For 15 single layers, the minimum direct gap, effective electron mass and ionisation energy were calculated with rVV10, using the unnamed code. The values are given in the table below.

| crystal | minimum direct gap (eV) | electron mass (mₑ) | ionisation energy (eV) |
|---|---|---|---|
| PbBr2 | 3.0 | 0.3 | 7.13 |
| SiS2 | 1.9 | 0.3 | 6.62 |
| InGeTe3 | 0.7 | 0.1 | 5.37 |
| MoTe4Br | 1.0 | 0.4 | 5.33 |
| In2SiS3 | 2.3 | 0.8 | 5.23 |
| WTe2 | 1.0 | 0.3 | 4.82 |
| MoSe2 | 1.4 | 0.6 | 5.45 |
| Bi3SbTe6 | 1.1 | 0.1 | 5.46 |
| SnS2 | 1.7 | 0.4 | 6.93 |
| Tl2O | 1.0 | 0.1 | 4.96 |
| InSbS | 1.6 | 0.2 | 5.47 |
| PbAs2Te2Se2 | 0.9 | 0.1 | 5.20 |
| PbSeO3 | 3.7 | 0.9 | 6.10 |
| Al2Se5 | 1.5 | 0.3 | 5.56 |
| Bi2Te3 | 1.0 | 0.1 | 5.50 |

In this set, the ionisation energy is highest for PbBr2 and lowest for WTe2, with values of 7.13 eV and 4.82 eV. As a rule, the crystals with the larger minimum direct gap are also those with the higher ionisation energy.

An exception is found in In2SiS3 and Bi2Te3: In2SiS3 has the larger minimum direct gap of the two (2.3 eV against 1.0 eV), yet its ionisation energy is lower than that of Bi2Te3 (5.23 eV against 5.50 eV). The mean ionisation energy is 5.28 eV among the 6 crystals that contain tellurium and 5.94 eV among those that do not.